# Tabulated maximum atomic spin moment and gap between filled and empty levels for point defects in crystals that contain fluorine

Calculated values of the maximum atomic spin moment and gap between filled and empty levels are given below for 16 point defects in crystals that contain fluorine. They were obtained with mBJ, using VASP. Prior to these calculations, the structures had been relaxed with r2SCAN.

| crystal | crystal structure | defect | max. spin moment of an atom (μB) | gap between filled and empty levels (eV) |
|---|---|---|---|---|
| AgHF2 | R-3m | F vacancy, cell of 31 atoms | 0.05 | 2.7 |
| KMgF3 | cubic perovskite | K vacancy, cell of 39 atoms | 0.05 | 0.0 |
| LiF | rock salt | Li interstitial, cell of 33 atoms | 0.08 | 5.2 |
| CaF2 | fluorite | 25% K | 0.14 | 0.0 |
| GaF3 | R-3c | Cd-doped, cell of 32 atoms | 0.16 | 0.0 |
| NaHF2 | R-3m | Pb-doped, cell of 32 atoms | 0.37 | 3.5 |
| PbF2 | fluorite | Sb-doped, cell of 24 atoms | 0.38 | 3.3 |
| Cs2InAgF6 | Fm-3m | 16.7% O | 0.44 | 1.2 |
| SrClF | P4/nmm | Te-doped, cell of 24 atoms | 0.49 | 0.0 |
| BaClF | P4/nmm | Se-doped, cell of 24 atoms | 0.61 | 2.3 |
| SrF2 | fluorite | Se-doped, cell of 24 atoms | 0.69 | 0.0 |
| Cs2PtF6 | P-3m1 | 25% Sr | 0.72 | 2.3 |
| LiHF2 | R-3m | S-doped, cell of 32 atoms | 0.77 | 0.0 |
| ZnF2 | Pbcn | 25% Cu | 0.89 | 3.2 |
| KNaMg2F6 | P4/mmm | 16.7% O | 0.90 | 0.0 |
| YScF6 | Fm-3m | Ti-doped, cell of 32 atoms | 0.92 | 2.8 |

The crystals ZnF2 with 25% Cu and KNaMg2F6 with 16.7% O have nearly the same maximum atomic spin moment (0.89 μB and 0.90 μB), yet their gaps between filled and empty levels differ clearly (3.2 eV and 0.0 eV). When the entries are compared, no systematic connection is found between the maximum atomic spin moment and the gap between filled and empty levels.